The table lists 15 antimony-doped crystals with their density of states near the Fermi level and substitution energy, calculated with PBE in SIESTA 5.4.2.

| crystal | crystal structure | defect | DOS within 0.4 eV of the Fermi level (states/eV per atom) | substitution energy (eV) |
|---|---|---|---|---|
| Si6SnC | R3m | Sb-doped, cell of 32 atoms | 0.1 | −1.7 |
| Li3Ag3Sn2 | Pmm2 | Sb-doped, cell of 32 atoms | 0.3 | −0.2 |
| GePb | zinc blende | Sb-doped, cell of 32 atoms | 0.2 | −0.1 |
| In | fcc | Sb-doped, cell of 27 atoms | 0.4 | 0.0 |
| CuAsS | Pnma | Sb-doped, cell of 24 atoms | 0.1 | 0.1 |
| Ge2Sn3C | P3m1 | Sb-doped, cell of 24 atoms | 0.2 | 0.2 |
| CuPdSi2Ge2 | R3m | Sb-doped, cell of 24 atoms | 0.4 | 0.2 |
| HfCdAu2Sn2 | R3m | Sb-doped, cell of 24 atoms | 0.3 | 0.4 |
| Si3Ge | R-3 | Sb-doped, cell of 32 atoms | 0.2 | 0.5 |
| ZrHfAs2 | P-6m2 | Sb-doped, cell of 32 atoms | 0.3 | 0.9 |
| BeGeAs2 | R3m | Sb-doped, cell of 28 atoms | 0.1 | 1.1 |
| Mg2SnPCl3 | P4/mmm | Sb-doped, cell of 28 atoms | 0.2 | 1.2 |
| Ta2SiGe | Imm2 | Sb-doped, cell of 32 atoms | 0.4 | 1.6 |
| Pt3IrSi4 | Pm | Sb-doped, cell of 32 atoms | 0.2 | 1.9 |
| TiCrO4 | Cmmm | Sb-doped, cell of 24 atoms | 0.3 | 5.9 |

In this set, the density of states near the Fermi level and the substitution energy appear unrelated. Substitution energy: maximum for Sb-doped TiCrO4 (5.9 eV), minimum for Sb-doped Si6SnC (−1.7 eV). Neutral defects are assumed throughout. The energies are referred to exchange of atoms with the pure elements.